# Computed data for crystals of space group C222: minimum optical phonon frequency, density and maximum zone-centre phonon frequency without LO shift

Listed below are the minimum optical phonon frequency, density and maximum zone-centre phonon frequency without LO shift of 10 crystals of space group C222. All values were calculated with PET-OMat-S in UPET 0.3.1.

```
crystal    min. optical phonon at Γ (cm⁻¹)  density (g/cm³)  max. phonon at Γ, no LO shift (cm⁻¹)
CuPdSn8                                 48              7.4                                155.14
TiAl8Pt3                               -47              6.9                                391.06
HfNb2Si6                               109              6.5                                381.51
Zr3TaSi8                               126              5.8                                374.45
ZrTaV2Si8                              110              5.8                                449.43
Zr3HfO8                                119              5.5                                772.17
TiNbSi3Ge                              116              5.5                                391.48
Y2Sc5AlN8                              -76              4.7                                688.82
ZrTi2NbO8                               92              4.3                                772.67
ZrGe2O6                                -92              3.1                                959.84
```

Among these crystals, CuPdSn8 has the highest density, at 7.4 g/cm³, and ZrGe2O6 the lowest density, at 3.1 g/cm³. As a tendency, a lower maximum zone-centre phonon frequency without LO shift is found together with a higher density. TiAl8Pt3 runs against this tendency: its density is higher than that of Zr3TaSi8 (6.9 g/cm³ vs. 5.8 g/cm³), but its maximum zone-centre phonon frequency without LO shift is higher (391.06 cm⁻¹ vs. 374.45 cm⁻¹).

Phonon frequencies below zero in this table are imaginary frequencies. They indicate that the structure is not stable in this form.